**Crystals that contain cobalt: density of states near the Fermi level, net spin moment per atom and degree of spin polarisation near the Fermi level**

The density of states near the Fermi level, net spin moment per atom and degree of spin polarisation near the Fermi level given here for 8 crystals that contain cobalt are computed values. They come from PBE+D2 calculations carried out with Quantum ESPRESSO. All calculations start from structures that PBEsol had already relaxed. Unlike the other columns, the mean atomic mass is not computed. It is fixed by the composition.

```
crystal           mean atomic mass (u)  DOS within 0.2 eV of the Fermi level (states/eV per atom)  net moment per atom (μB)  degree of spin polarisation (%)
FeCoNiPd (Pmmm)                  69.97                                                       0.72                      1.40                               61
CoNi2Ru (R-3m)                   69.35                                                       1.34                      0.67                               33
CoNi2Cu (R3m)                    59.97                                                       1.00                      0.69                               65
FeCoNi2 (R-3m)                   58.04                                                       1.00                      1.38                               65
FeCoNi (P3m1)                    57.82                                                       1.19                      1.58                               68
Co8GeN (P-42m)                   55.81                                                       1.04                      0.87                               36
Co8SiN (P-42m)                   51.36                                                       0.99                      0.84                               27
CaCo2P2 (I4/mmm)                 43.98                                                       0.57                      0.22                               30
```

Of all crystals listed, FeCoNi has the largest net spin moment per atom (1.58 μB). CaCo2P2 has the smallest net spin moment per atom (0.22 μB). In this table, net spin moment per atom and degree of spin polarisation near the Fermi level mostly rise together. A few crystals may depart from this. An example against the trend is Co8GeN. Its net spin moment per atom of 0.87 μB exceeds the 0.69 μB of CoNi2Cu. Its degree of spin polarisation near the Fermi level of 36 % is nonetheless lower than that of CoNi2Cu, which is 65 %.